**Table of Fermi velocity and density of states near the Fermi level for crystals of two elements**

The table lists Fermi velocity and density of states near the Fermi level for 7 crystals of two elements, calculated at the RPBE level with Quantum ESPRESSO. All crystal structures are those relaxed with PBEsol before the present runs.

```
crystal,mean Fermi velocity (×10⁵ m/s),DOS within 0.2 eV of the Fermi level (states/eV per atom)
LaO (rock salt),7.21,0.486
AgW2 (CdI2 type),4.43,0.700
LaH2 (fluorite),5.13,0.314
SiGe (NiAs type),11.20,0.363
TiN (rock salt),7.24,0.408
LaC2 (I4/mmm),7.03,0.344
YSn3 (Fm-3m),6.16,0.704
```

The table gives no sign of a systematic relation between Fermi velocity and density of states near the Fermi level. The density of states near the Fermi level of YSn3, 0.704 states/eV per atom, is the highest density of states near the Fermi level listed, while that of LaH2, 0.314 states/eV per atom, is the lowest density of states near the Fermi level. Averaged over the 3 crystals that contain lanthanum, the density of states near the Fermi level is 0.381 states/eV per atom, compared with 0.544 states/eV per atom for the rest.